Calculated band gaps are given for 14 crystals of two elements, using rSCAN as implemented in VASP 6.6.1. All structures had previously been relaxed at the PBEsol level. No calculation enters the mean atomic mass, which is fixed by the formula.

| crystal | band gap (eV) | mean atomic mass (u) |
|---|---|---|
| SnO2 (I4_1/amd) | 2.2 | 50.24 |
| SnO2 (P6_222) | 2.6 | 50.24 |
| Li2S3 (Cmc2_1) | 1.8 | 22.01 |
| SiO2 (rutile) | 6.3 | 20.03 |
| NiCu (WC type) | 0.0 | 61.12 |
| MoN (P6_3/mmc) | 0.0 | 54.98 |
| Sc2O3 (P-3m1) | 4.0 | 27.58 |
| SnTe (rock salt) | 0.0 | 123.16 |
| Pt2Si (P-62m) | 0.0 | 139.41 |
| AlAg (R-3m) | 0.0 | 67.43 |
| SiO2 (P3_221) | 6.4 | 20.03 |
| ScAl2 (cubic Laves) | 0.0 | 32.97 |
| SiC (wurtzite) | 2.7 | 20.05 |
| Si7Ge (Cm) | 0.6 | 33.65 |

Crystals with a higher mean atomic mass tend to have a smaller band gap. Compared with ScAl2, SnO2 (I4_1/amd) has a higher mean atomic mass (50.24 u versus 32.97 u) and yet a larger band gap (2.2 eV versus 0.0 eV). SnO2 (P6_222) and Li2S3 also deviate from this trend. Although SnO2 (P6_222) has the higher mean atomic mass (50.24 u against 22.01 u for Li2S3), its band gap is larger, at 2.6 eV compared with 1.8 eV. The mean atomic mass barely separates SiO2 (rutile) (20.03 u) from SiC (20.05 u), whereas the band gap does (6.3 eV versus 2.7 eV). On average, band gap is 4.3 eV for the 5 crystals that contain oxygen and 0.6 eV for the rest.